Young's modulus, bulk modulus and Poisson's ratio in a set of crystals of three elements

For 11 crystals of three elements, I calculated Young's modulus, bulk modulus and Poisson's ratio with PBE in VASP 6.6.1, and the table collects them.

```
crystal          structure  Young's modulus (GPa)  bulk modulus (GPa)  Poisson's ratio
Al4SbAs3             P-43m                   91.0                  62             0.25
TaRuN               P4/nmm                  387.7                 293             0.28
Li2CdPb            Heusler                   42.8                  33             0.28
Ca2ZnPt               Amm2                   54.0                  45             0.30
BaSrF4              P4/mmm                   70.2                  59             0.30
TiInO3    cubic perovskite                  180.7                 173             0.33
CdPb2Se3             P-3m1                   53.2                  51             0.33
AlAuSe2           P6_3/mmc                   59.5                  60             0.34
TaSbO5                  Pm                  172.9                 177             0.34
ZrNbF6               Fm-3m                   72.5                  93             0.37
Ga2Ge2O7             Fd-3m                  136.6                 198             0.39
```

For Li2CdPb the Young's modulus is 42.8 GPa, the lowest in the set, whereas TaRuN reaches 387.7 GPa, the highest. Crystals with a higher Young's modulus mostly have a higher bulk modulus as well, though not in every case. An exception shows up with TiInO3, whose Young's modulus of 180.7 GPa is higher than that of Ga2Ge2O7 (136.6 GPa). Its bulk modulus, 173 GPa, is nonetheless lower than the 198 GPa of Ga2Ge2O7.